Entries: 10 crystals with the rock-salt structure. Columns: lattice parameter a and formation energy, as calculated with PET-OMAD-S in UPET. The atomic mass column is taken from the formula and was not calculated.

| crystal | a (Å) | mean atomic mass (u) | formation energy (eV/atom) |
|---|---|---|---|
| NbN | 4.3793 | 53.46 | −1.183 |
| PdTe | 5.5180 | 117.01 | −0.256 |
| NaH | 4.7955 | 12.00 | −0.208 |
| PdSi | 4.9791 | 67.25 | −0.172 |
| HgSe | 5.6660 | 139.78 | −0.115 |
| MoP | 4.8998 | 63.46 | −0.053 |
| AgSe | 5.3870 | 93.42 | −0.016 |
| InSb | 6.0323 | 118.29 | 0.005 |
| WN | 4.3146 | 98.92 | 0.108 |
| CdAs | 5.5662 | 93.67 | 0.138 |

In most cases a larger lattice parameter a comes with a higher mean atomic mass. Not every pair follows this. For PdSi the lattice parameter a is 4.9791 Å, for WN it is 4.3146 Å, yet the mean atomic mass of PdSi, at 67.25 u, is lower than the 98.92 u of WN.